Below, formation energy, volume per atom and density for 8 crystals that contain ruthenium. All of it was calculated in VASP at the PBEsol level.

```
crystal	formation energy (eV/atom)	volume per atom (Å³)	density (g/cm³)
Sr2NbRuO6 (P4/mmm)	-2.54	12.4	6.2
Al6Ni3PtRu2 (Cm)	-0.75	12.7	8.0
NiRuGe (P6_3/mmc)	-0.12	12.7	10.1
NiRu3 (Immm)	0.34	12.8	11.7
CuRu2 (P-3m1)	0.21	13.0	11.3
CuRu2 (fluorite)	1.09	14.5	10.2
Ta2CoRu (P4/mmm)	-0.19	14.7	14.7
Zr2Ru2AsP (P-6)	-1.04	15.5	8.7
```

A higher density usually comes with a higher formation energy here, with some exceptions. Compare Ta2CoRu and CuRu2 (fluorite). The density of Ta2CoRu is higher (14.7 g/cm³ against 10.2 g/cm³), but its formation energy is lower (-0.19 eV/atom against 1.09 eV/atom). CuRu2 (fluorite) has the highest formation energy in the table, 1.09 eV/atom, while Sr2NbRuO6 has the lowest, -2.54 eV/atom.